### Table of longitudinal speed of sound, Young's modulus and minimum direct gap for crystals of four elements

For 8 crystals of four elements, longitudinal speed of sound, Young's modulus and minimum direct gap were calculated with RPBE using SIESTA. The results are given below.

\begin{tabular}{lrrr}
\hline
crystal & longitudinal speed of sound (km/s) & Young's modulus (GPa) & minimum direct gap (eV) \\
\hline
MgHgTeSe (R3m) & 3.1 & 32.18 & 0.178 \\
Cs2LaAgCl6 (Fm-3m) & 2.9 & 16.70 & 3.563 \\
Y2ScInN4 (P2/m) & 6.9 & 240.99 & 0.856 \\
Y2ScAlN4 (P2/m) & 7.8 & 258.42 & 0.369 \\
Cs2TaNbO6 (P4/mmm) & 6.4 & 262.32 & 1.341 \\
Ba2TaAlO6 (Fm-3m) & 6.1 & 232.33 & 3.540 \\
Zr4Co4Sb3As (P-43m) & 5.6 & 192.52 & 1.286 \\
Mg2Zn3Cd2Se7 (R3m) & 4.1 & 49.52 & 1.082 \\
\hline
\end{tabular}

Of all entries, Cs2TaNbO6 has the highest Young's modulus, 262.32 GPa, and Cs2LaAgCl6 the lowest, 16.70 GPa. On the whole, longitudinal speed of sound follows Young's modulus. Entries with a higher Young's modulus mostly show a higher longitudinal speed of sound. Cs2TaNbO6 and Y2ScInN4 deviate from this tendency. Cs2TaNbO6 has the higher Young's modulus of the two (262.32 GPa against 240.99 GPa), yet its longitudinal speed of sound is lower than that of Y2ScInN4 (6.4 km/s against 6.9 km/s).